### Calculated elastic constant C12 and elastic constant C44 for crystals that contain antimony

Using UPET and PET-MAD-S 1.6, I worked out the elastic constant C12 and elastic constant C44 of 16 crystals that contain antimony. The results are gathered in the table. No calculation lies behind the mean atomic mass. The formula fixes it.

| crystal | structure | C12 (GPa) | C44 (GPa) | mean atomic mass (u) |
|---|---|---|---|---|
| B4SbAs3 | P-43m | 68.6 | 130 | 48.7 |
| CuPd2Sb | P-6m2 | 126.0 | 44 | 99.5 |
| WSbAs3 | R-3c | 119.3 | 41 | 106.1 |
| Ga4Sb3N | P-43m | 47.6 | 37 | 82.3 |
| Ga3SbAsN | P3m1 | 83.0 | 32 | 70.0 |
| AlGaSbP | R3m | 41.0 | 28 | 62.4 |
| In2CuSbS2 | I-4m2 | 33.8 | 28 | 79.8 |
| AlIn4Sb2P3 | R3m | 37.6 | 24 | 82.3 |
| AlGa5InSb7 | R3m | 29.2 | 23 | 95.9 |
| GaIn3Sb2As2 | P3m1 | 35.9 | 21 | 100.9 |
| GaInSbN | R3m | 46.3 | 20 | 80.1 |
| LaSb | rock salt | 12.2 | 20 | 130.3 |
| AlIn3Sb3As | R3m | 33.7 | 20 | 101.5 |
| LiIn3Sb2Te2 | P-4m2 | 14.1 | 19 | 106.3 |
| Ba2SbI | P4/mmm | 25.2 | 8 | 130.8 |
| K6BiSb | P-6m2 | 10.0 | 6 | 70.7 |

The highest elastic constant C44 in the table belongs to B4SbAs3, at 130 GPa, and the lowest to K6BiSb, at 6 GPa. I see a general tendency for the elastic constant C12 to be higher when the elastic constant C44 is higher. It is a tendency, not a law. In2CuSbS2 and GaInSbN break the pattern. With 28 GPa, In2CuSbS2 has the higher elastic constant C44 (against 20 GPa for GaInSbN), while its elastic constant C12 of 33.8 GPa is lower than the 46.3 GPa of GaInSbN. Splitting the table in two, I get a mean elastic constant C44 of 49 GPa for the 5 crystals that contain arsenic and of 23 GPa for the rest.